# Computed minimum direct gap, elastic constant C12 and shear modulus for crystals that contain titanium

I computed the minimum direct gap, elastic constant C12 and shear modulus for 7 crystals that contain titanium with PBEsol, using GPAW 26.7.0, and collect the results in the following table.

| crystal | minimum direct gap (eV) | C12 (GPa) | shear modulus (GPa) |
|---|---|---|---|
| CsTiTlBr6 (P3m1) | 1.49 | 12.2 | 3.69 |
| CsRbTiF6 (P3m1) | 5.07 | 20.5 | 10.52 |
| MgTiSe3 (R-3) | 0.57 | 44.2 | 27.15 |
| TiPdGe (half-Heusler) | 1.52 | 128.9 | 55.55 |
| TiOsTe (half-Heusler) | 0.63 | 134.1 | 65.54 |
| TiFeTe (half-Heusler) | 1.50 | 93.6 | 82.21 |
| TiO2 (fluorite) | 1.81 | 92.5 | 88.69 |

Crystals with a higher elastic constant C12 mostly have a higher shear modulus as well. The tendency does not hold for TiPdGe and TiO2: although the elastic constant C12 of TiPdGe (128.9 GPa) is higher than that of TiO2 (92.5 GPa), the shear modulus of TiPdGe (55.55 GPa) is lower than that of TiO2 (88.69 GPa). The elastic constant C12 is highest for TiOsTe, with 134.1 GPa, and lowest for CsTiTlBr6, with 12.2 GPa.